Values of work function and density of states near the Fermi level for films with (100) faces

We calculated the work function and density of states near the Fermi level of 10 films with (100) faces with vdW-DF, using SIESTA 5.4.2, and collected the results in this table. Before these calculations, all structures had been relaxed with PBE.

| crystal | crystal structure | film | work function (eV) | DOS within 0.2 eV of the Fermi level (states/eV per atom) |
|---|---|---|---|---|
| TaW(100) | Cmmm | 8.1 Å | 3.4 | 1.0 |
| ZrHfSi2(100) | P2_1/m | 10.6 Å | 3.4 | 0.5 |
| Ti2Al3Co5Cu5(100) | – | 7 Å, Ti at the surface | 3.6 | 0.8 |
| Al3In2Co5Cu5(100) | – | 7 Å, In at the surface | 4.1 | 0.9 |
| Al5As2N3(100) | I-4m2 | 5.3 Å | 4.1 | 0.1 |
| VAl3(100) | I4/mmm | 9.4 Å | 4.2 | 0.6 |
| Al3Co5Cu5Sn2(100) | – | 7 Å, Sn at the surface | 4.2 | 0.9 |
| TaWN2(100) | Imm2 | 5.8 Å | 4.3 | 0.6 |
| TiPdSi2(100) | Pmn2_1 | 5.9 Å | 4.5 | 0.7 |
| TaVP2(100) | Imm2 | 8.1 Å | 4.6 | 0.9 |

Sorting by density of states near the Fermi level doesn't bring the work function into any clear order here.